Calculations with PET-OMat-S in UPET were carried out for 9 crystals that contain aluminium, and the resulting elastic constant C11 and bulk modulus are collected in the table.

| crystal | structure | C11 (GPa) | bulk modulus (GPa) |
|---|---|---|---|
| La3AlC | Pm-3m | 104.02 | 53.01 |
| MnAl3 | Cu3Au type | 174.23 | 105.62 |
| MnAl2ReGe2 | P-4m2 | 191.86 | 120.46 |
| Al8Pt7Ru | Pm-3m | 197.61 | 186.80 |
| TiTaAlW | P4mm | 263.15 | 166.14 |
| GaAl3N4 | P-43m | 282.00 | 185.98 |
| Ti2NbAlRu4 | R-3m | 353.00 | 211.00 |
| Ti2TaAlRu4 | P4/mmm | 360.29 | 211.23 |
| ScAl3N4 | Pm-3m | 386.82 | 220.57 |

Bulk modulus and elastic constant C11 follow each other loosely: the crystals with a higher bulk modulus are mostly those with a higher elastic constant C11. An exception is found for Al8Pt7Ru and TiTaAlW: Al8Pt7Ru has the higher bulk modulus of the two (186.80 GPa against 166.14 GPa), yet its elastic constant C11 is lower (197.61 GPa against 263.15 GPa). A mean bulk modulus of 203.01 GPa is obtained for the 3 crystals that contain ruthenium, compared with 141.96 GPa for the others. The lowest bulk modulus is obtained for La3AlC (53.01 GPa) and the highest bulk modulus for ScAl3N4 (220.57 GPa).